Each row of the table is one of 9 crystals of space group P-6m2. The columns give the longitudinal speed of sound, maximum zone-centre phonon frequency without LO shift and transverse speed of sound. All entries were obtained with SevenNet-l3i5 in SevenNet.

```json
[
  {"crystal": "AlGaIn2Se6", "longitudinal speed of sound (km/s)": 3.73, "max. phonon at Γ, no LO shift (cm⁻¹)": 331.67, "transverse speed of sound (km/s)": 1.72},
  {"crystal": "AlCo4Ge", "longitudinal speed of sound (km/s)": 5.87, "max. phonon at Γ, no LO shift (cm⁻¹)": 360.24, "transverse speed of sound (km/s)": 2.76},
  {"crystal": "MgTiInC", "longitudinal speed of sound (km/s)": 4.67, "max. phonon at Γ, no LO shift (cm⁻¹)": 494.68, "transverse speed of sound (km/s)": 2.39},
  {"crystal": "HfWN2", "longitudinal speed of sound (km/s)": 5.96, "max. phonon at Γ, no LO shift (cm⁻¹)": 535.07, "transverse speed of sound (km/s)": 2.66},
  {"crystal": "TiNbAlC", "longitudinal speed of sound (km/s)": 6.83, "max. phonon at Γ, no LO shift (cm⁻¹)": 545.19, "transverse speed of sound (km/s)": 3.64},
  {"crystal": "WMo2C3", "longitudinal speed of sound (km/s)": 7.45, "max. phonon at Γ, no LO shift (cm⁻¹)": 715.83, "transverse speed of sound (km/s)": 3.90},
  {"crystal": "TiMo2C3", "longitudinal speed of sound (km/s)": 8.24, "max. phonon at Γ, no LO shift (cm⁻¹)": 727.87, "transverse speed of sound (km/s)": 4.12},
  {"crystal": "HfTiN2", "longitudinal speed of sound (km/s)": 6.71, "max. phonon at Γ, no LO shift (cm⁻¹)": 738.58, "transverse speed of sound (km/s)": 3.59},
  {"crystal": "Y2AlGaO6", "longitudinal speed of sound (km/s)": 7.28, "max. phonon at Γ, no LO shift (cm⁻¹)": 751.44, "transverse speed of sound (km/s)": 3.81}
]
```

The table shows a tendency. A higher longitudinal speed of sound usually comes with a higher maximum zone-centre phonon frequency without LO shift. WMo2C3 and HfTiN2 go against this tendency. WMo2C3 has the higher longitudinal speed of sound, 7.45 km/s against 6.71 km/s. Yet its maximum zone-centre phonon frequency without LO shift is lower, 715.83 cm⁻¹ against 738.58 cm⁻¹. A further counterexample is TiMo2C3 compared with Y2AlGaO6. The longitudinal speed of sound of TiMo2C3 is 8.24 km/s. The longitudinal speed of sound of Y2AlGaO6 is 7.28 km/s. Even so, the maximum zone-centre phonon frequency without LO shift of TiMo2C3 is lower: 727.87 cm⁻¹ for TiMo2C3 against 751.44 cm⁻¹ for Y2AlGaO6. Y2AlGaO6 has the highest maximum zone-centre phonon frequency without LO shift of the table, 751.44 cm⁻¹. AlGaIn2Se6 has the lowest, 331.67 cm⁻¹.